### Point defects in crystals that contain silver: change in volume per atom and maximum gap near the Fermi level

The workflow computed change in volume per atom and maximum gap near the Fermi level for 10 point defects in crystals that contain silver. It used PBE as the method and GPAW as the program. The results are collected in the following table.

| crystal | crystal structure | defect | change in volume (%) | max. gap near the Fermi level (eV) |
|---|---|---|---|---|
| KAgGeF6 | F-43m | Al-doped, cell of 36 atoms | −4.312 | 2.62 |
| YAgF4 | R-3m | Hf-doped, cell of 24 atoms | 3.503 | 2.07 |
| NaAgCl2 | P2/m | Se-doped, cell of 24 atoms | 1.158 | 1.54 |
| NaLi2AgS2 | P-4m2 | Mg-doped, cell of 24 atoms | 2.946 | 1.18 |
| HfAg4S4 | I-42m | Se-doped, cell of 36 atoms | 0.791 | 1.01 |
| Cu5AgI6 | Pm | 16.7% Te | −1.538 | 0.90 |
| AgCl | R-3m | 6.25% S, −3% biaxial strain in the (111) plane | 0.863 | 0.80 |
| Ag3BO3 | R-3c | Hg-doped, cell of 28 atoms | 1.143 | 0.78 |
| K2AgAs | Cmcm | 12.5% Sn | 2.327 | 0.55 |
| BaAg2SnSe4 | I222 | 25% Cd | 0.379 | 0.25 |

The largest maximum gap near the Fermi level in the table is that of Al-doped KAgGeF6, 2.62 eV. The smallest is that of BaAg2SnSe4 with 25% Cd, 0.25 eV. No clear tendency links the maximum gap near the Fermi level to the change in volume per atom in these data.